The table lists the band gap and mean nearest-neighbour distance of 7 sheets that contain phosphorus, all calculated with PBE in VASP 6.6.1.

<table>
<tr><th>crystal</th><th>band gap (eV)</th><th>mean nearest-neighbour distance (Å)</th></tr>
<tr><td>WMo3P4Br4</td><td>0.269</td><td>2.504</td></tr>
<tr><td>W3MoP4Br4</td><td>0.324</td><td>2.510</td></tr>
<tr><td>Sr2SbPSe6</td><td>1.670</td><td>2.532</td></tr>
<tr><td>TaInPCl</td><td>0.000</td><td>2.535</td></tr>
<tr><td>NbPbPCl</td><td>0.000</td><td>2.560</td></tr>
<tr><td>TaInPBr</td><td>0.000</td><td>2.574</td></tr>
<tr><td>TaInPI</td><td>0.000</td><td>2.627</td></tr>
</table>

- In general, a larger band gap goes with a smaller mean nearest-neighbour distance in this table.
- An exception is Sr2SbPSe6 against WMo3P4Br4: Sr2SbPSe6 has the larger band gap of the two (1.670 eV against 0.269 eV), yet its mean nearest-neighbour distance of 2.532 Å is larger than that of WMo3P4Br4 (2.504 Å).
- The mean nearest-neighbour distance ranges from 2.504 Å for WMo3P4Br4 to 2.627 Å for TaInPI.